# Calculated density of states near the Fermi level, Fermi velocity and net spin moment per atom of crystals of the Cu3Au type

The table lists density of states near the Fermi level, Fermi velocity and net spin moment per atom for 10 crystals of the Cu3Au type, calculated with PBE in SIESTA 5.4.2.

\begin{tabular}{lrrr}
\hline
crystal & DOS within 0.2 eV of the Fermi level (states/eV per atom) & mean Fermi velocity (×10⁵ m/s) & net moment per atom (μB) \\
\hline
CrIr3 & 0.725 & 5.639 & 0.32 \\
Al3Mo & 0.732 & 4.256 & 0.23 \\
MnPd3 & 0.916 & 3.524 & 1.14 \\
Co3Ir & 1.417 & 3.042 & 1.40 \\
Co3Rh & 1.285 & 2.849 & 1.51 \\
TiAg3 & 1.357 & 2.481 & 0.54 \\
TiCo3 & 1.101 & 2.405 & 0.67 \\
AlNi3 & 0.876 & 2.381 & 0.19 \\
CoCu3 & 1.041 & 2.156 & 0.35 \\
Mn3Ge & 1.231 & 1.748 & 1.41 \\
\hline
\end{tabular}

The density of states near the Fermi level is highest for Co3Ir, at 1.417 states/eV per atom, and lowest for CrIr3, at 0.725 states/eV per atom. As a rule, where the net spin moment per atom is larger, the density of states near the Fermi level is higher too. Exceptions exist, among them CrIr3 and AlNi3. The net spin moment per atom of CrIr3 is larger (0.32 μB versus 0.19 μB), while its density of states near the Fermi level is lower (0.725 states/eV per atom versus 0.876 states/eV per atom). MnPd3 and TiAg3 likewise go against the tendency. The net spin moment per atom of MnPd3 is larger (1.14 μB against 0.54 μB), while its density of states near the Fermi level is lower (0.916 states/eV per atom against 1.357 states/eV per atom for TiAg3). Splitting the table gives a mean density of states near the Fermi level of 1.211 states/eV per atom for the 4 crystals that contain cobalt and 0.973 states/eV per atom for the rest.